Computed minimum direct gap, electron affinity and ionisation energy for a set of films with (11-20) faces

The following table gives the minimum direct gap, electron affinity and ionisation energy of 15 films with (11-20) faces, as calculated in GPAW 26.7.0 with LDA. The structures used here come from an earlier relaxation with PBEsol.

| crystal | crystal structure | film | minimum direct gap (eV) | electron affinity (eV) | ionisation energy (eV) |
|---|---|---|---|---|---|
| Al2O3(11-20) | R-3 | 9.6 Å | 3.6 | 4.06 | 7.688 |
| Mg2BrCl3(11-20) | P-6m2 | 4.3 Å | 3.3 | 3.74 | 7.036 |
| Na4H2BrCl(11-20) | – | 7 Å, Br at the surface | 3.2 | 2.03 | 5.212 |
| Al2B3SbN6(11-20) | – | 9 Å, Sb at the surface | 3.2 | 2.15 | 5.154 |
| Ga3SbAsP(11-20) | P3m1 | 8.1 Å | 1.2 | 4.27 | 5.076 |
| HgCdTe2(11-20) | P3m1 | 9.2 Å | 1.1 | 4.30 | 5.410 |
| CdHgSeS(11-20) | R3m | 6.4 Å | 1.0 | 4.74 | 5.776 |
| Al3AsP2(11-20) | P3m1 | 9.8 Å | 1.0 | 4.90 | 5.725 |
| GaInSbP(11-20) | R3m | 8.5 Å | 1.0 | 4.17 | 5.077 |
| GaInP2(11-20) | R3m | 7.9 Å | 0.9 | 4.32 | 5.243 |
| NaInSe2(11-20) | R-3m | 5.9 Å | 0.7 | 4.07 | 4.822 |
| AlInSbAs(11-20) | P3m1 | 13.0 Å | 0.7 | 4.24 | 4.974 |
| AlGaSbP(11-20) | P3m1 | 6.1 Å | 0.7 | 4.88 | 5.234 |
| Mg5Si5Bi2As8(11-20) | – | 10 Å, Bi at the surface | 0.3 | 4.40 | 4.638 |
| InCuSe2(11-20) | R3m | 8.2 Å | 0.3 | 4.79 | 5.074 |

- In most cases, a larger minimum direct gap goes together with a higher ionisation energy.
- Comparing Ga3SbAsP(11-20) with GaInP2(11-20) shows an exception. The minimum direct gap of Ga3SbAsP(11-20) is larger (1.2 eV against 0.9 eV), while its ionisation energy is lower (5.076 eV against 5.243 eV).
- The mean minimum direct gap is 0.7 eV for the 5 crystals that contain indium, and 1.9 eV for all the others.